## Mean nearest-neighbour distance, density and band gap of crystals of space group Cm

The table below lists the mean nearest-neighbour distance, density and band gap of 14 crystals of space group Cm, calculated with HSE06+D3 in VASP 6.6.1.

| crystal | mean nearest-neighbour distance (Å) | density (g/cm³) | band gap (eV) |
|---|---|---|---|
| Al2SeS | 2.352 | 2.683 | 2.3 |
| Ga2SeS | 2.382 | 4.209 | 2.1 |
| Al5In3Se8 | 2.461 | 4.263 | 2.0 |
| Bi6Te3SeS5 | 2.830 | 7.038 | 1.8 |
| Bi3SbS8 | 2.383 | 5.767 | 1.8 |
| Bi6Te3Se2S4 | 2.841 | 7.144 | 1.7 |
| BiSb3S8 | 2.334 | 4.751 | 1.7 |
| WMoS4 | 2.384 | 6.331 | 1.6 |
| AlIn3Se4 | 2.552 | 4.953 | 1.6 |
| In4Sb4Se3S | 2.659 | 5.052 | 1.5 |
| In8Se5S3 | 2.566 | 5.029 | 1.4 |
| ZrHf3Se12 | 2.518 | 6.849 | 1.1 |
| Bi4TeSe3S2 | 2.873 | 7.236 | 0.8 |
| Bi4Te3SeS2 | 2.946 | 7.354 | 0.7 |

The density and the mean nearest-neighbour distance broadly move together. A crystal with a higher density will usually have a larger mean nearest-neighbour distance, though not always. Compare Bi3SbS8 with AlIn3Se4: Bi3SbS8 has the higher density (5.767 g/cm³ against 4.953 g/cm³) but the smaller mean nearest-neighbour distance (2.383 Å against 2.552 Å). Of the crystals in the table, Bi4Te3SeS2 has the largest mean nearest-neighbour distance (2.946 Å) and BiSb3S8 the smallest mean nearest-neighbour distance (2.334 Å).